For 13 films with (11-20) faces that contain bismuth I computed minimum direct gap, electron affinity and ionisation energy at the HSE06 level in VASP 6.6.1. The table gives the values. The geometries had been relaxed with PBE before I ran these calculations.

| crystal | crystal structure | film | minimum direct gap (eV) | electron affinity (eV) | ionisation energy (eV) |
|---|---|---|---|---|---|
| CaMg2BiAs(11-20) | – | 10 Å, As at the surface | 1.1 | 3.028 | 4.16 |
| Zn2Si2BiAsP2(11-20) | – | 8 Å, Bi at the surface | 0.4 | 4.019 | 4.21 |
| Mg3Bi2(11-20) | P-3m1 | 9.4 Å | 0.5 | 3.860 | 4.32 |
| CaMg2Bi2(11-20) | P-3m1 | 9.6 Å | 1.1 | 3.308 | 4.37 |
| In2BiSb(11-20) | R3m | 9.5 Å | 0.8 | 3.805 | 4.63 |
| AlInBiSb(11-20) | R3m | 6.9 Å | 0.8 | 4.337 | 4.84 |
| In4BiSbP2(11-20) | – | 9 Å, Bi at the surface | 1.4 | 3.579 | 4.94 |
| Al2BiAs(11-20) | R3m | 8.6 Å | 1.7 | 3.723 | 4.99 |
| In6BiSb3As2(11-20) | – | 7 Å, As at the surface | 0.9 | 4.213 | 5.01 |
| Mg2Sn2BiAs3(11-20) | – | 9 Å, Bi at the surface | 0.8 | 4.279 | 5.08 |
| In6BiSb3P2(11-20) | – | 7 Å, P at the surface | 0.9 | 4.247 | 5.08 |
| NaBiS2(11-20) | R-3m | 8.1 Å | 2.8 | 2.757 | 5.34 |
| NaBiTeSe(11-20) | R3m | 8.7 Å | 2.1 | 3.371 | 5.37 |

I find the largest minimum direct gap for NaBiS2(11-20) (2.8 eV) and the smallest for Zn2Si2BiAsP2(11-20) (0.4 eV). Crystals with a larger electron affinity mostly have a smaller minimum direct gap. An exception is AlInBiSb(11-20): its electron affinity (4.337 eV) is larger than that of Zn2Si2BiAsP2(11-20) (4.019 eV), yet its minimum direct gap (0.8 eV) is larger than that of Zn2Si2BiAsP2(11-20) (0.4 eV). Likewise, In6BiSb3P2(11-20) does not follow the tendency when compared with Mg3Bi2(11-20). With 4.247 eV it has the larger electron affinity (against 3.860 eV for Mg3Bi2(11-20)), while its minimum direct gap is larger than that of Mg3Bi2(11-20), at 0.9 eV versus 0.5 eV. I obtain almost equal electron affinities for CaMg2Bi2(11-20) and NaBiTeSe(11-20), 3.308 eV and 3.371 eV, yet a minimum direct gap of 1.1 eV for CaMg2Bi2(11-20) and 2.1 eV for NaBiTeSe(11-20).